A table of maximum zone-centre phonon frequency without LO shift and minimum direct gap for crystals of space group P4_32_12

Using VASP 6.6.1 with PBE, I calculated the maximum zone-centre phonon frequency without LO shift and minimum direct gap of 8 crystals of space group P4_32_12, and these are the values.

| crystal | max. phonon at Γ, no LO shift (cm⁻¹) | minimum direct gap (eV) |
|---|---|---|
| CO2 | 1213.94 | 6.7 |
| SiO2 | 1173.15 | 5.5 |
| GeO2 | 889.02 | 3.3 |
| TeO2 | 726.99 | 2.9 |
| Si | 494.27 | 1.4 |
| TeS2 | 330.62 | 1.1 |
| Ge | 268.92 | 0.3 |
| TeSe2 | 192.58 | 0.9 |

Most crystals with a higher maximum zone-centre phonon frequency without LO shift also have a larger minimum direct gap. Ge and TeSe2 go against this. Ge has the higher maximum zone-centre phonon frequency without LO shift of the two (268.92 cm⁻¹ against 192.58 cm⁻¹), but its minimum direct gap of 0.3 eV is smaller than the 0.9 eV of TeSe2. Of all entries, CO2 shows the largest minimum direct gap, at 6.7 eV, while the smallest minimum direct gap belongs to Ge, at 0.3 eV. The mean minimum direct gap is 4.6 eV for the 4 crystals that contain oxygen and 0.9 eV for the remaining ones.